Here we have 18 crystals that contain yttrium, and for each one the table lists the elastic constant C12 and elastic constant C33, which we calculated with PET-MAD-S 1.6 in UPET.

| crystal | C12 (GPa) | C33 (GPa) |
|---|---|---|
| YSc2AlN4 (R3m) | 116.39 | 425.68 |
| Y2GaInN4 (P4/mmm) | 78.05 | 294.39 |
| Y2Nb2SeSN4 (P-6m2) | 155.67 | 246.20 |
| YNi2Si2 (I4/mmm) | 57.81 | 205.54 |
| YNbCu2Si4 (P4mm) | 83.30 | 183.89 |
| Y2InAs3 (P-6m2) | 45.68 | 152.22 |
| LaYGa4Pt4 (P4mm) | 74.26 | 147.01 |
| Y4AlGa3N8 (P-4) | 100.72 | 131.91 |
| Y3Ag3SiPb2 (P-62m) | 52.47 | 127.58 |
| LuYAl4C4 (P4/m) | 2499.77 | 106.39 |
| Y3AlCdS7 (P6_3) | 29.93 | 105.60 |
| Ca2Y2Sb2C (P-6m2) | 41.00 | 97.76 |
| Y3Ge2F (P-4m2) | 48.72 | 96.53 |
| Y3SiGeF (P-4m2) | 51.94 | 96.13 |
| Y3Si2F (P-4m2) | 55.44 | 94.07 |
| YInAg2H8 (I-4) | 49.75 | 83.96 |
| BaYMg4 (P-6m2) | 15.66 | 48.95 |
| YGe2Pb2 (P-3m1) | 26.99 | 37.38 |

If you sort by elastic constant C33, you'll see that the elastic constant C12 mostly goes up along with it, so a higher elastic constant C33 tends to come with a higher elastic constant C12. Not every crystal fits, though. YNi2Si2 has an elastic constant C33 of 205.54 GPa against 106.39 GPa for LuYAl4C4, but its elastic constant C12, at 57.81 GPa, is lower than the 2499.77 GPa of LuYAl4C4. For LuYAl4C4 and Y3AlCdS7 the elastic constant C33 hardly differs (106.39 GPa and 105.60 GPa), while the elastic constant C12 clearly does (2499.77 GPa and 29.93 GPa).